For 11 crystals of two elements, the volume per atom and density given below were obtained from PBE calculations carried out in VASP. The mean atomic mass is not a result of the calculations but follows directly from the chemical formula.

| crystal | structure | volume per atom (Å³) | mean atomic mass (u) | density (g/cm³) |
|---|---|---|---|---|
| PdB3 | Cu3Au type | 8.8 | 34.71 | 6.52 |
| SiC2 | I4_1/amd | 9.1 | 17.37 | 3.19 |
| MgO5 | P4/mmm | 10.2 | 17.38 | 2.83 |
| Li2H | P6_3/mmc | 11.5 | 4.96 | 0.71 |
| CuRu2 | P6/mmm | 13.8 | 88.56 | 10.68 |
| Si3S2 | I4/mmm | 17.7 | 29.68 | 2.79 |
| Si3P4 | P6_3/m | 21.8 | 29.74 | 2.27 |
| Ge4P | F-43m | 22.8 | 64.30 | 4.68 |
| Ho3N | Cmmm | 31.6 | 127.20 | 6.70 |
| Ca2Sc | P6/mmm | 34.4 | 41.70 | 2.01 |
| KI6 | P6/mmm | 49.1 | 114.36 | 3.87 |

A larger volume per atom is, for most entries, accompanied by a higher mean atomic mass. This does not apply to every pair. Li2H has a larger volume per atom than PdB3 (11.5 Å³ and 8.8 Å³) and nevertheless a lower mean atomic mass (4.96 u and 34.71 u). Among these crystals, KI6 has the largest volume per atom (49.1 Å³) and PdB3 the smallest volume per atom (8.8 Å³).